This table covers 6 lanthanum-doped crystals. For each crystal it gives the substitution energy, density of states near the Fermi level and distance to the site's neighbours. The values come from calculations with r2SCAN, run in the unnamed code.

| crystal | crystal structure | defect | substitution energy (eV) | DOS within 0.4 eV of the Fermi level (states/eV per atom) | mean distance to neighbours (Å) |
|---|---|---|---|---|---|
| Ba3P | P6_3/mcm | La-doped, cell of 24 atoms | 0.44 | 1.2 | 2.79 |
| Ac2ZnPb | Heusler | La-doped, cell of 32 atoms | -0.12 | 0.8 | 3.46 |
| YSi2 | I4_1/amd | La-doped, cell of 30 atoms | -0.25 | 0.4 | 3.14 |
| ThSbTe | P4/nmm | La-doped, cell of 24 atoms | -1.16 | 0.4 | 3.34 |
| BaGa6Ir | P4/mmm | La-doped, cell of 32 atoms | -0.80 | 0.4 | 3.41 |
| NaCu2 | cubic Laves | La-doped, cell of 24 atoms | -0.75 | 0.3 | 3.07 |

- Where the substitution energy is higher, the density of states near the Fermi level is usually higher too.
- Compare La-doped NaCu2 with La-doped ThSbTe. The substitution energy is higher for La-doped NaCu2 (-0.75 eV against -1.16 eV). The density of states near the Fermi level is lower for La-doped NaCu2 (0.3 states/eV per atom against 0.4 states/eV per atom). This runs against the tendency.
- No crystal in the table has a substitution energy above that of La-doped Ba3P, which is 0.44 eV. None has a substitution energy below that of La-doped ThSbTe, which is -1.16 eV.

We consider neutral defects only. Each energy assumes that atoms are exchanged with the pure elements.